The table below lists minimum direct gaps for 17 crystals of three elements, calculated with LDA in FLEUR MaX-R8.1. Geometries come from an earlier relaxation with rev-vdW-DF2. Mean atomic mass comes directly from the chemical formula, not from the calculations.

\begin{tabular}{lrrr}
\hline
crystal & structure & minimum direct gap (eV) & mean atomic mass (u) \\
\hline
SnPbTe2 & Pmn2\_1 & 0.33 & 145.28 \\
Ge2Bi2Te5 & R3m & 0.34 & 133.47 \\
WMoTe4 & Pmmn & 0.81 & 131.70 \\
Pb2SeS & Amm2 & 0.79 & 131.36 \\
HgPbS2 & R3m & 0.76 & 117.98 \\
SnPb3S4 & P4mm & 0.74 & 108.57 \\
Y2Ge2Te5 & P-3m1 & 0.88 & 106.79 \\
SrMgI4 & R-3m & 2.02 & 103.25 \\
MoTeSe & C2/m & 0.93 & 100.84 \\
WMoSe4 & Pmma & 1.09 & 99.28 \\
WMoSe4 & P-6m2 & 1.29 & 99.28 \\
GeIBr & P3m1 & 1.97 & 93.14 \\
W2SeS3 & P2/m & 1.34 & 90.47 \\
Sn3Se5S & P3m1 & 0.65 & 87.01 \\
CdGe2Br6 & P-3m1 & 2.10 & 81.90 \\
Ca3SnBr8 & P3m1 & 2.37 & 73.18 \\
MoSeS & P6\_3mc & 1.55 & 68.99 \\
\hline
\end{tabular}

At the top of the minimum direct gap range is Ca3SnBr8 with 2.37 eV. At the bottom is SnPbTe2 with 0.33 eV. Mean atomic mass and minimum direct gap tend to move in opposite directions: where mean atomic mass is higher, minimum direct gap is usually smaller. Compare SrMgI4 and Sn3Se5S: SrMgI4 has the higher mean atomic mass (103.25 u, 87.01 u), yet its minimum direct gap of 2.02 eV is larger than that of Sn3Se5S, 0.65 eV. Of the crystals, 3 contain bromine. Their minimum direct gap averages 2.15 eV, against 0.97 eV for the remainder.